# Computed values of mean nearest-neighbour distance and surface energy for films that contain titanium

The following values of mean nearest-neighbour distance and surface energy were obtained from PET-OMat-S calculations in UPET for 17 films that contain titanium.

```
crystal,crystal structure,film,mean nearest-neighbour distance (Å),surface energy (J/m²)
TiO2(110),I4_1/amd,5.4 Å,1.827,0.9
TiCrSb2(10-10),P-3m1,3.5 Å,2.724,0.9
ZrTiN2(110),P4/mmm,4.5 Å,2.119,1.1
TiCrO4(100),Pmn2_1,4.4 Å,1.760,1.2
TiPtGe2(010),Pmc2_1,19.3 Å,2.560,1.2
TiCo2Hg(110),Heusler,4.3 Å,2.396,1.3
TiAu4(101),I4/m,6.7 Å,2.692,1.3
TiGe2(010),Immm,5.3 Å,2.691,1.3
TiAs(11-20),P6_3/mmc,5.4 Å,2.469,1.3
TiPt3(111),Cu3Au type,13.5 Å,2.695,1.6
TiVSi4(010),P2_1/m,5.3 Å,2.457,1.7
HfTi2(110),C2/m,8.8 Å,2.757,1.7
Zr3TiN2(010),Amm2,7.7 Å,2.173,1.9
ZrTiN(100),Pmn2_1,7.9 Å,2.065,2.1
Ti2CoNiSi2(100),Pmn2_1,3.7 Å,2.322,2.2
ZrTi3N4(010),C2/m,7.7 Å,2.039,2.5
TiV3Al2C2(11-20),P3m1,7.3 Å,2.158,2.7
```

No clear connection between the surface energy and the mean nearest-neighbour distance can be seen among these crystals.